**Table of maximum shift of a host atom and outward shift of the neighbours for point defects in crystals that contain antimony**

Using GPAW 26.7.0 with PBE, we calculated the maximum shift of a host atom and outward shift of the neighbours of 9 point defects in crystals that contain antimony. The table summarises these values.

| crystal | crystal structure | defect | max. shift of a host atom (Å) | mean outward shift of neighbours (Å) |
|---|---|---|---|---|
| AlGa2SbAs2 | P3m1 | Al-on-As antisite (next to 4 Ga), cell of 24 atoms | 0.06 | 0.007 |
| Li3Sb | Fm-3m | Li vacancy (next to 8 Li), cell of 31 atoms | 0.15 | −0.147 |
| AlGa2Sb2As | Cm | As-on-Sb antisite (site 1 of 4), cell of 36 atoms | 0.15 | −0.127 |
| BaPtSb | P-6m2 | Sb vacancy, cell of 23 atoms | 0.18 | 0.184 |
| BiSb3Te4Se2 | – | Te vacancy (site 1 of 4), sheet, cell of 19 atoms | 0.32 | −0.080 |
| InBi2SbTe6 | – | Te vacancy (next to 4 Bi, 1 In and 1 Sb), sheet, cell of 19 atoms | 0.37 | −0.081 |
| Ga3SbAs2 | P3m1 | Ga vacancy (site 2 of 6), cell of 35 atoms | 0.42 | −0.377 |
| Ga4SbAs3 | R3m | Sb vacancy, cell of 31 atoms | 0.60 | −0.135 |
| BiSbTe3 | – | Bi vacancy, sheet, cell of 19 atoms | 1.70 | 0.055 |

The maximum shift of a host atom does not follow the outward shift of the neighbours in any clear way across this table.